**Results for crystals that contain lanthanum: mean nearest-neighbour distances**

This table lists the mean nearest-neighbour distances of 16 crystals that contain lanthanum, calculated with PET-MAD-S 1.6 in UPET 0.3.1. No calculation is needed for the mean atomic mass, since the formula fixes it. Calculations like these don't show whether all of these crystals can actually be made, and some of them exist only on paper.

```
crystal,structure,mean atomic mass (u),mean nearest-neighbour distance (Å)
LaYB4C4,P4/m,31.91,1.7801
LaB4,P4/mbm,36.43,1.9785
La2Ti2O7,Fd-3m,44.14,2.0637
LaYMgO4,I4mm,45.16,2.0716
CsLaNb2O7,P4/mmm,51.78,2.1116
LaAl3C3,P6_3/mmc,36.56,2.1354
La2Be3As2P2,Amm2,57.41,2.3426
LaIr3B2,P6/mmm,122.86,2.3479
La2ZnP2Te,P-6m2,88.79,2.6366
La2CF,R-3m,77.21,2.6641
LaZn5,P6/mmm,77.63,2.7020
LaGe2,I4_1/amd,94.72,2.7680
La3Ag3AuSn4,Cm,128.38,2.9250
LaYP2,P4/mmm,72.44,2.9377
LaSbTe,P4/nmm,129.42,3.2191
LaAu,CsCl type,167.94,3.2521
```

The mean nearest-neighbour distance ranges from 1.7801 Å for LaYB4C4 up to 3.2521 Å for LaAu. There is a general tendency here: the mean nearest-neighbour distance is mostly larger where the mean atomic mass is higher. LaIr3B2 doesn't follow this tendency: its mean atomic mass is higher than that of LaYP2 (122.86 u against 72.44 u), yet its mean nearest-neighbour distance is smaller (2.3479 Å against 2.9377 Å).